## Volume per atom and formation energy: results for crystals of space group Cm

For 12 crystals of space group Cm, we calculated volume per atom and formation energy with SevenNet-0 in SevenNet. The results are in the table.

```
crystal       volume per atom (Å³)  formation energy (eV/atom)
Ba3InCdSb4                  36.726                      -0.809
Mg5Te3Se2                   31.159                      -1.028
In4As3P                     28.671                      -0.224
Si4Ge                       20.984                      -0.006
ZrHfTiNi3Sn3                18.720                      -0.602
Ni2PI                       17.701                      -0.260
HfTiNb2Si8                  15.327                      -0.558
Si6GeC3                     14.166                       0.301
Ga6PN5                      13.172                      -0.257
NiCu2Pt                     12.678                      -0.089
Al2GaInN4                   12.236                      -0.763
Ga4N3F3                     11.635                      -1.066
```

The formation energy and the volume per atom show no clear relation in this table. Of the crystals, 3 contain gallium. Their mean volume per atom is 12.348 Å³, against 21.792 Å³ for the others.